**Table of lattice parameter c, band gap, volume per atom and density: crystals of space group Cm that contain oxygen**

I computed the lattice parameter c, band gap, volume per atom and density for 6 crystals of space group Cm that contain oxygen with PBE+U, using SIESTA, and collect the results in the following table.

| crystal | c (Å) | band gap (eV) | volume per atom (Å³) | density (g/cm³) |
|---|---|---|---|---|
| Li4VInO6 | 5.08 | 2.639 | 12.3 | 3.3 |
| VMn2PO7 | 4.80 | 2.006 | 12.6 | 3.6 |
| Na4VInO6 | 5.02 | 2.558 | 15.7 | 3.1 |
| Na2Li2VInO6 | 5.40 | 2.574 | 15.1 | 2.9 |
| TaVP2O10 | 6.39 | 1.911 | 12.6 | 4.3 |
| NbVO5 | 4.08 | 1.837 | 13.5 | 3.9 |

I find the highest density for TaVP2O10 (4.3 g/cm³) and the lowest for Na2Li2VInO6 (2.9 g/cm³). In most cases, the crystal with the higher density has the smaller band gap. I note an exception in Li4VInO6 and Na4VInO6: Li4VInO6 has the higher density (3.3 g/cm³, against 3.1 g/cm³ for Na4VInO6), while its band gap of 2.639 eV is larger than the 2.558 eV of Na4VInO6.